# Point defects in crystals that contain nitrogen compared by maximum atomic spin moment and maximum gap near the Fermi level

PBEsol calculations in VASP 6.6.1 gave the maximum atomic spin moment and maximum gap near the Fermi level listed here for 10 point defects in crystals that contain nitrogen.

| crystal | crystal structure | defect | max. spin moment of an atom (μB) | max. gap near the Fermi level (eV) |
|---|---|---|---|---|
| YGa3N4 | P-43m | Zn-doped, cell of 32 atoms | 0.11 | 1.4 |
| MgSiN2 | I-42d | N vacancy, cell of 31 atoms | 0.11 | 1.9 |
| Si3N4 | I-43d | 16.7% In | 0.12 | 3.0 |
| Mg2SiGeN4 | Pc | In-doped, cell of 32 atoms | 0.12 | 3.0 |
| AlN | wurtzite | 6.25% C | 0.28 | 3.4 |
| ScAl2N3 | Cm | 8.33% C | 0.28 | 2.4 |
| SrSi6N8 | Imm2 | 6.25% C | 0.33 | 1.9 |
| Ge3N4 | P6_3/m | 6.25% C | 0.37 | 1.1 |
| GaAlN2 | P-4m2 | Ga vacancy, cell of 31 atoms | 0.42 | 2.1 |
| Ge2SiN4 | Cc | Ge vacancy (site 1 of 2), cell of 27 atoms | 0.49 | 1.9 |

These data show no clear trend of maximum gap near the Fermi level with maximum atomic spin moment.